Table of minimum direct gap and ionisation energy for films that contain germanium

This table holds calculated minimum direct gap and ionisation energy for 17 films that contain germanium. I ran the calculations in VASP at the r2SCAN+rVV10 level. I had relaxed the crystal structures with r2SCAN before these calculations.

```
crystal             crystal structure              film  minimum direct gap (eV)  ionisation energy (eV)
Sc2HfGeO7(010)                     Cm             4.4 Å                     3.87                     6.0
ZrGeO4(010)                    P2_1/c             7.0 Å                     3.34                     7.8
SiGe(110)                 zinc blende   3.9 Å, H-capped                     2.41                     5.2
GeO2(110)                      rutile            15.6 Å                     2.18                     8.2
MgGeP2(010)                    Pna2_1            16.3 Å                     1.88                     5.7
TiGeO4(010)                      Cmmm            12.9 Å                     1.70                     8.1
SiGeSn(11-20)                    P3m1   6.2 Å, H-capped                     1.62                     4.8
SiGe2(100)                       Imma   7.9 Å, H-capped                     1.42                     4.6
GeSnSeS(11-20)                    R3m             6.0 Å                     1.41                     5.1
GeSnN2(010)                      Ima2            11.5 Å                     1.27                     4.5
Ge3Sn(11-20)                      R3m   8.3 Å, H-capped                     1.25                     4.6
GeSnTeSe(11-20)                   R3m             8.4 Å                     1.11                     5.0
SiGe3(100)                       C2/m  19.5 Å, H-capped                     0.91                     4.5
Ge2Sb2Te5(010)                     Cm            12.0 Å                     0.70                     4.7
Si2GeSnC2(010)                     Cm             6.9 Å                     0.58                     4.9
Ge2Sn(100)                       C2/m  18.9 Å, H-capped                     0.25                     4.3
GeSb2Te2Se2(10-11)               R-3m            10.6 Å                     0.20                     4.6
```

Of the crystals listed, GeO2(110) has the highest ionisation energy (8.2 eV) and Ge2Sn(100) the lowest ionisation energy (4.3 eV). I find that a larger minimum direct gap usually goes with a higher ionisation energy here. I note GeSnN2(010) and Si2GeSnC2(010) as one departure from the rule. The minimum direct gap of GeSnN2(010) (1.27 eV) is larger than that of Si2GeSnC2(010) (0.58 eV), and still its ionisation energy, 4.5 eV, is lower than 4.9 eV. The tendency likewise fails for SiGe2(100) and GeSnTeSe(11-20). With 1.42 eV, SiGe2(100) has the larger minimum direct gap of the two (GeSnTeSe(11-20): 1.11 eV), and still its ionisation energy of 4.6 eV is lower than the 5.0 eV of GeSnTeSe(11-20). A mean ionisation energy of 7.5 eV is found for the 4 crystals that contain oxygen, against 4.8 eV for the remaining ones.